The following table contains 13 point defects in crystals that contain yttrium. For each, the density of states near the Fermi level and defect formation energy were computed with PBE in VASP.

```json
[
  {"crystal": "YTiSi", "crystal structure": "P4/nmm", "defect": "H interstitial, cell of 25 atoms", "DOS within 0.4 eV of the Fermi level (states/eV per atom)": 0.97, "defect formation energy (eV)": -0.74},
  {"crystal": "Y3Ti3Al2C2", "crystal structure": "P4mm", "defect": "Ti interstitial, cell of 31 atoms", "DOS within 0.4 eV of the Fermi level (states/eV per atom)": 0.79, "defect formation energy (eV)": 1.03},
  {"crystal": "Y2ZnRh", "crystal structure": "P4/mmm", "defect": "Y-on-Zn antisite, cell of 32 atoms", "DOS within 0.4 eV of the Fermi level (states/eV per atom)": 0.76, "defect formation energy (eV)": 2.08},
  {"crystal": "Y10Si3Ge3", "crystal structure": "P-62m", "defect": "Y vacancy (next to 3 Ge), cell of 31 atoms", "DOS within 0.4 eV of the Fermi level (states/eV per atom)": 0.69, "defect formation energy (eV)": 3.02},
  {"crystal": "YS", "crystal structure": "rock salt", "defect": "Y vacancy, cell of 31 atoms", "DOS within 0.4 eV of the Fermi level (states/eV per atom)": 0.43, "defect formation energy (eV)": 1.06},
  {"crystal": "YGa5Co", "crystal structure": "P4/mmm", "defect": "Ga-on-Y antisite, cell of 28 atoms", "DOS within 0.4 eV of the Fermi level (states/eV per atom)": 0.40, "defect formation energy (eV)": 3.36},
  {"crystal": "LaYNi2C4", "crystal structure": "Pmm2", "defect": "La-on-Y antisite, cell of 32 atoms", "DOS within 0.4 eV of the Fermi level (states/eV per atom)": 0.38, "defect formation energy (eV)": 0.23},
  {"crystal": "YNbBe2Si2", "crystal structure": "P-3m1", "defect": "Y vacancy, cell of 23 atoms", "DOS within 0.4 eV of the Fermi level (states/eV per atom)": 0.33, "defect formation energy (eV)": 4.78},
  {"crystal": "YB2", "crystal structure": "P6/mmm", "defect": "Y vacancy, cell of 23 atoms", "DOS within 0.4 eV of the Fermi level (states/eV per atom)": 0.31, "defect formation energy (eV)": 4.62},
  {"crystal": "YNbC2", "crystal structure": "R-3m", "defect": "C vacancy, cell of 27 atoms", "DOS within 0.4 eV of the Fermi level (states/eV per atom)": 0.27, "defect formation energy (eV)": 0.10},
  {"crystal": "Y2C2IBr", "crystal structure": "–", "defect": "Y vacancy (site 1 of 2), sheet, cell of 23 atoms", "DOS within 0.4 eV of the Fermi level (states/eV per atom)": 0.22, "defect formation energy (eV)": 3.97},
  {"crystal": "LiYGa4", "crystal structure": "P-6m2", "defect": "Y vacancy, cell of 35 atoms", "DOS within 0.4 eV of the Fermi level (states/eV per atom)": 0.22, "defect formation energy (eV)": 2.57},
  {"crystal": "LaY3P4", "crystal structure": "I4/mmm", "defect": "La-on-Y antisite (site 1 of 2), cell of 32 atoms", "DOS within 0.4 eV of the Fermi level (states/eV per atom)": 0.13, "defect formation energy (eV)": 0.15}
]
```

No clear relation between the defect formation energy and the density of states near the Fermi level can be seen in this table. At the two ends of the range in defect formation energy are the H interstitial in YTiSi, with -0.74 eV, and the Y vacancy in YNbBe2Si2, with 4.78 eV.

The defects are neutral, and each energy is referenced to the pure elements as the source or sink of the exchanged atoms.